Computed mean nearest-neighbour distance and surface energy for films with (001) faces

Calculations with MACE-MPA-0 in MACE gave the mean nearest-neighbour distance and surface energy of 9 films with (001) faces, which are collected in the table below.

| crystal | crystal structure | film | mean nearest-neighbour distance (Å) | surface energy (J/m²) |
|---|---|---|---|---|
| TiO2(001) | Pnma | 18.1 Å | 1.87 | 0.84 |
| MgTi2O5(001) | Cmcm | 15.0 Å | 1.87 | 1.11 |
| HfO2(001) | rutile | 8.1 Å | 2.01 | 2.04 |
| SnO2(001) | Pa-3 | 10.2 Å | 2.05 | 1.36 |
| HfSnO4(001) | P2/c | 10.6 Å | 2.06 | 1.19 |
| MgO(001) | rock salt | 4.2 Å | 2.11 | 0.73 |
| AuSb2(001) | Pa-3 | 6.8 Å | 2.75 | 0.36 |
| SnAs(001) | rock salt | 17.1 Å | 2.82 | 0.32 |
| CaAg(001) | Cmcm | 9.4 Å | 3.02 | 0.59 |

The table showed a tendency for the mean nearest-neighbour distance to be smaller in crystals where the surface energy was higher. This tendency did not hold for SnO2(001) and TiO2(001). Although SnO2(001) had the higher surface energy (1.36 J/m² against 0.84 J/m²), its mean nearest-neighbour distance of 2.05 Å was larger than the 1.87 Å of TiO2(001). Of the crystals in the table, HfO2(001) had the highest surface energy, at 2.04 J/m², and SnAs(001) the lowest, at 0.32 J/m².